Using r2SCAN in VASP, we calculated the maximum atomic spin moment and gap between filled and empty levels of 15 point defects in crystals that contain barium, and the results are listed below.

```
crystal    crystal structure                                      defect  max. spin moment of an atom (μB)  gap between filled and empty levels (eV)
Ba2ZrO4               I4/mmm                   V-doped, cell of 35 atoms                               1.0                                     1.104
BaZrO3      cubic perovskite                   P-doped, cell of 40 atoms                               0.3                                     0.670
Ba2YInTe5             Cmc2_1         Te-on-In antisite, cell of 36 atoms                               0.3                                     0.648
BaIF                  P4/nmm                   O-doped, cell of 24 atoms                               0.6                                     0.620
BaI2                   P-62m            I interstitial, cell of 28 atoms                               0.3                                     0.570
BaY2O4                spinel                Ba vacancy, cell of 27 atoms                               0.4                                     0.396
Ba4GeBr4               P-43m                                       25% S                               0.3                                     0.356
BaMn2Sb2              I4/mmm                Sb vacancy, cell of 24 atoms                               4.2                                     0.173
Ba3Mn2O8                R-3m  Ba vacancy (6-fold site), cell of 25 atoms                               1.6                                     0.000
BaSrTi2O6               P4mm                                     4.17% N                               0.5                                     0.000
Ba2TiSnO6              Fm-3m                                     4.17% P                               0.3                                     0.000
BaHfN2                P4/nmm                  Si-doped, cell of 32 atoms                               0.2                                     0.000
Ba2CuO2F                R-3m                Ba vacancy, cell of 41 atoms                               0.2                                     0.000
Ba2ZrTiO6               Pmm2                  In-doped, cell of 40 atoms                               0.1                                     0.000
BaPbO3                  Imma                Pb vacancy, cell of 29 atoms                               0.6                                     0.000
```

The 3 crystals that contain titanium have a mean gap between filled and empty levels of 0.000 eV. The rest average 0.378 eV. No clear pattern connects maximum atomic spin moment with gap between filled and empty levels across the table.